# Table of formation energy and density for crystals that contain silicon

For 15 crystals that contain silicon, the formation energy and density were calculated with PBEsol using VASP, and the results are given below.

| crystal | structure | formation energy (eV/atom) | density (g/cm³) |
|---|---|---|---|
| Si3Ge5Pb3C | P3m1 | 0.447 | 6.3 |
| Si3Pb13 | P3m1 | 0.438 | 8.0 |
| AgSi4 | Fmmm | 0.288 | 4.2 |
| MgZnSi2Sb4 | I-4 | 0.038 | 4.6 |
| SiGe2 | C2/m | 0.008 | 4.4 |
| ZnSiSbAs | R3m | -0.019 | 5.0 |
| Cu2HgSiTe4 | Ama2 | -0.056 | 6.5 |
| Co3Ni5Si2Ge2 | P3m1 | -0.409 | 8.5 |
| Ti2NbVSi8 | Amm2 | -0.550 | 4.6 |
| ZrHf3Si4 | Pmm2 | -0.563 | 9.0 |
| ZrTaSi4 | P2 | -0.616 | 7.0 |
| TiMoSi | P-62m | -0.626 | 6.5 |
| Co2Pt5IrSi8 | Cm | -0.747 | 11.3 |
| Mg3SiO | Pm-3m | -1.068 | 2.6 |
| TiWSi2O8 | Imm2 | -2.562 | 6.2 |

Of all entries, Co2Pt5IrSi8 has the highest density, 11.3 g/cm³, and Mg3SiO the lowest, 2.6 g/cm³. In this table, density and formation energy show no clear relation. With 6.3 g/cm³ and 6.2 g/cm³, the density of Si3Ge5Pb3C and TiWSi2O8 is almost equal. Their formation energy differs clearly, 0.447 eV/atom for Si3Ge5Pb3C and -2.562 eV/atom for TiWSi2O8. It is not clear from calculations of this kind whether all of these crystals can be made. Some are known only on paper.